**Calculated gap between filled and empty levels and maximum atomic spin moment of point defects in crystals that contain tellurium**

We calculate gap between filled and empty levels and maximum atomic spin moment for 6 point defects in crystals that contain tellurium with B3LYP, using VASP, and list them below. These calculations use structures relaxed earlier with PBEsol.

```
crystal     crystal structure                                                              defect  gap between filled and empty levels (eV)  max. spin moment of an atom (μB)
MgZnHg3Te5               Imm2                          Hg vacancy (site 1 of 3), cell of 29 atoms                                       0.0                               0.0
HgCdTe2                   R3m                                        Hg vacancy, cell of 27 atoms                                       0.4                               0.2
MgMn3Te4                P-4m2                          Mn vacancy (site 1 of 2), cell of 31 atoms                                       0.9                               4.3
CsGdCdTe3                Cmcm                                          Bi-doped, cell of 36 atoms                                       0.9                               6.9
K3SbTe4                 I-43m                                           P-doped, cell of 32 atoms                                       1.2                               0.3
Cd2TeS                   P3m1  Mn-doped, +3% biaxial strain in the (0001) plane, cell of 36 atoms                                       1.5                               4.4
```

As a rule, where the gap between filled and empty levels is larger, the maximum atomic spin moment is larger too. Not every pair follows the rule. The gap between filled and empty levels of P-doped K3SbTe4 is larger than that of Bi-doped CsGdCdTe3, 1.2 eV against 0.9 eV, yet its maximum atomic spin moment, 0.3 μB, is smaller than that of Bi-doped CsGdCdTe3, 6.9 μB. Of all entries, the Hg vacancy in MgZnHg3Te5 shows the smallest maximum atomic spin moment, 0.0 μB, and Bi-doped CsGdCdTe3 the largest maximum atomic spin moment, 6.9 μB.